## Calculated bulk modulus, band gap, longitudinal speed of sound and volume per atom of crystals that contain lithium

The table lists bulk modulus, band gap, longitudinal speed of sound and volume per atom for 14 crystals that contain lithium. All values were calculated with PBEsol in the unnamed plane-wave code.

| crystal | bulk modulus (GPa) | band gap (eV) | longitudinal speed of sound (km/s) | volume per atom (Å³) |
|---|---|---|---|---|
| Sr2Li2SeSF2 (P4mm) | 52 | 3.252 | 4.91 | 17.793 |
| Li2Al2SeS3 (C2) | 45 | 3.201 | 5.40 | 20.342 |
| Sr6Li2SbAsO12 (R-3) | 101 | 3.167 | 5.75 | 13.375 |
| Li2Al2TeSe3 (C2) | 36 | 2.538 | 3.95 | 24.397 |
| LiAlTe2 (I-42d) | 30 | 2.249 | 3.38 | 29.457 |
| LiGaTe2 (I-42d) | 29 | 1.685 | 3.14 | 29.302 |
| Li4TaNbVBiO12 (R3) | 112 | 1.628 | 5.72 | 10.414 |
| Li2HgSiSe4 (Ama2) | 35 | 1.128 | 3.32 | 23.890 |
| LiAsSe2 (R-3m) | 48 | 0.799 | 4.27 | 19.901 |
| LiIn2CuTe4 (I-4) | 37 | 0.642 | 3.21 | 30.811 |
| Li2NiO2 (Immm) | 106 | 0.546 | 6.85 | 9.155 |
| Li9Bi2Sb (Immm) | 31 | 0.474 | 3.70 | 17.945 |
| BaSrLi2Bi2 (P-3m1) | 31 | 0.311 | 3.22 | 30.197 |
| LiLaSi (P6_3/mmc) | 58 | 0.000 | 5.18 | 22.398 |

At the top of the range in volume per atom stands LiIn2CuTe4 with 30.811 Å³. At the bottom stands Li2NiO2 with 9.155 Å³. Crystals with a higher longitudinal speed of sound mostly have a smaller volume per atom. Compare LiLaSi with Li9Bi2Sb. LiLaSi has the higher longitudinal speed of sound, 5.18 km/s against 3.70 km/s, and still its volume per atom of 22.398 Å³ is larger than the 17.945 Å³ of Li9Bi2Sb. Split by whether they contain oxygen, the crystals differ in mean volume per atom: 10.981 Å³ for those 3, 24.221 Å³ for the others.

These results say nothing about whether every crystal here can be made. Some are known only on paper.